Worked example: formation energy and minimum direct gap for crystals that contain silicon

The table lists 18 crystals that contain silicon together with their formation energy and minimum direct gap. All values were calculated with PBE in CP2K. These results do not show which crystals can actually be made. Some of the crystals are known only from calculations.

\begin{tabular}{lrrr}
\hline
crystal & structure & formation energy (eV/atom) & minimum direct gap (eV) \\
\hline
Y2Si2O7 & P2\_1/c & -3.26 & 5.0 \\
HfSi2O6 & C2/c & -3.01 & 5.5 \\
TiSiO4 & Pmc2\_1 & -2.85 & 3.6 \\
TiSiO4 & P6\_3mc & -2.82 & 3.9 \\
TiSi2O6 & C2/c & -2.81 & 3.4 \\
Sc2SiSnO7 & Cm & -2.69 & 3.9 \\
BaSi2O5 & C2/m & -2.58 & 4.0 \\
HfSiSnO6 & P2 & -2.37 & 3.5 \\
TaSi2SbO8 & I-4m2 & -2.24 & 1.1 \\
ZrSiGePbO8 & P2 & -1.90 & 1.1 \\
Hf3Si3N8 & R3 & -1.22 & 2.8 \\
SiCO4 & P4/nbm & -0.82 & 1.1 \\
ZrSi7C8 & P3m1 & -0.18 & 1.0 \\
Si7GeC8 & R3m & -0.18 & 3.2 \\
ZrSi7C8 & R3m & -0.18 & 1.0 \\
ZrSiC2 & R3m & 0.00 & 1.0 \\
Si5GeSn2 & Cmm2 & 0.13 & 0.3 \\
SiPbB12 & P4/mmm & 0.30 & 0.4 \\
\hline
\end{tabular}

For HfSi2O6 the minimum direct gap is 5.5 eV, the largest value in the table. For Si5GeSn2 it is 0.3 eV, the smallest value. The formation energy and the minimum direct gap are roughly opposed here. A higher formation energy generally comes with a smaller minimum direct gap.

An exception to the trend: BaSi2O5 has a higher formation energy than TiSiO4 (Pmc2_1) (-2.58 eV/atom against -2.85 eV/atom), but a larger minimum direct gap (4.0 eV against 3.6 eV). Split the table into two groups. The 4 crystals that contain zirconium have a mean minimum direct gap of 1.0 eV. The others have a mean of 3.0 eV.